The following table gathers the outward shift of the neighbours, maximum shift of a host atom and defect formation energy of 10 point defects in crystals that contain nitrogen. All values come from calculations with SevenNet-l3i5, carried out in SevenNet 0.13.0.

| crystal | crystal structure | defect | mean outward shift of neighbours (Å) | max. shift of a host atom (Å) | defect formation energy (eV) |
|---|---|---|---|---|---|
| ZrTi2N3 | I4/mmm | Zr vacancy, cell of 29 atoms | 0.083 | 0.147 | 3.06 |
| Ti3TlN | Pm-3m | Tl vacancy, cell of 34 atoms | -0.019 | 0.047 | 1.40 |
| NbW2C2N | P3m1 | W vacancy (next to 3 C and 3 N), cell of 23 atoms | 0.091 | 0.219 | 2.81 |
| TaNbN | P31m | Ta vacancy, cell of 26 atoms | 0.013 | 0.076 | 3.15 |
| NbN | Amm2 | N vacancy, −0.75% biaxial strain in the (11-20) plane, cell of 31 atoms | 0.036 | 0.053 | 1.27 |
| Al2InN3 | Cmc2_1 | Al-on-In antisite, cell of 48 atoms | -0.211 | 0.215 | -2.63 |
| Sc6InN7 | C2/m | In-on-Sc antisite (site 3 of 3), cell of 28 atoms | 0.042 | 0.050 | 4.68 |
| Sc3Al4GaN8 | Cm | Al vacancy (site 1 of 4), cell of 31 atoms | 0.532 | 0.962 | 7.69 |
| NbWCN | Pmm2 | W vacancy, cell of 31 atoms | 0.069 | 0.170 | 2.51 |
| Hf3Ti3N4O6 | Cm | Hf vacancy (site 1 of 3), cell of 47 atoms | 0.148 | 0.285 | 10.54 |

The outward shift of the neighbours is largest for the Al vacancy in Sc3Al4GaN8, where it reaches 0.532 Å, and smallest for the Al-on-In antisite in Al2InN3, where it comes to -0.211 Å. On the whole, crystals with a larger outward shift of the neighbours also tend to have a higher defect formation energy, although the trend is not without exceptions. The W vacancy in NbW2C2N is one case that doesn't fit. Its outward shift of the neighbours of 0.091 Å is larger than the 0.042 Å of the In-on-Sc antisite in Sc6InN7. Its defect formation energy of 2.81 eV is lower than the 4.68 eV of the In-on-Sc antisite in Sc6InN7.

The defects considered here are neutral, and their energies refer to atoms exchanged with the pure elements.